## Computed band gaps for crystals of space group P3_121

Calculations with LAK in VASP 6.6.1 supply the band gaps of 8 crystals of space group P3_121, which the following table sets side by side. All calculations start from crystal structures that PBE has already relaxed. We take the mean atomic mass straight from each formula rather than from the calculations.

```
crystal  band gap (eV)  mean atomic mass (u)
SiO2               6.2                 20.03
AlPO4              6.0                 20.33
TiO2               4.0                 26.62
GaPO4              5.0                 27.45
GeO2               3.9                 34.88
AlSbO4             3.3                 35.46
Se                 1.4                 78.97
Te                 0.4                127.60
```

The largest band gap belongs to SiO2 (6.2 eV) and the smallest to Te (0.4 eV). Sort the crystals by band gap, and their mean atomic masses mostly run the other way. The trend does not hold for GaPO4 and TiO2. The band gap of GaPO4 (5.0 eV) exceeds that of TiO2 (4.0 eV), while the mean atomic mass of GaPO4 (27.45 u) is higher than the 26.62 u of TiO2.